Minimum optical phonon frequency, maximum zone-centre phonon frequency without LO shift and volume per atom for a set of crystals of the Cu3Au type

Below are the minimum optical phonon frequency, maximum zone-centre phonon frequency without LO shift and volume per atom of 10 crystals of the Cu3Au type. All values come from r2SCAN calculations run in VASP 6.6.1.

```
crystal  min. optical phonon at Γ (cm⁻¹)  max. phonon at Γ, no LO shift (cm⁻¹)  volume per atom (Å³)
LaHg3                                 41                                  93.8                  26.8
InCd3                                 56                                 117.9                  22.7
AlIn3                                 44                                 135.5                  24.1
CuAu3                                 80                                 157.8                  16.1
CaSn3                                -32                                 181.8                  26.7
Zr3Ag                                102                                 189.7                  21.3
TaW3                                  94                                 197.5                  16.8
AuPd3                                120                                 198.6                  15.6
ZrIr3                                138                                 206.4                  15.5
MgTi3                                169                                 306.2                  18.0
```

Crystals with a higher minimum optical phonon frequency tend to have a smaller volume per atom, though not in every case. One exception is Zr3Ag compared with CuAu3: Zr3Ag has the higher minimum optical phonon frequency of the two (102 cm⁻¹ against 80 cm⁻¹), yet its volume per atom is larger (21.3 Å³ against 16.1 Å³). A further exception shows up for MgTi3 and AuPd3. With 169 cm⁻¹ against 120 cm⁻¹, MgTi3 has the higher minimum optical phonon frequency of the two, while its volume per atom (18.0 Å³) is larger than that of AuPd3 (15.6 Å³). For the volume per atom, the range runs from 15.5 Å³ for ZrIr3 up to 26.8 Å³ for LaHg3. In the phonon table, negative frequencies stand for imaginary ones, which means the structure is not stable in this form.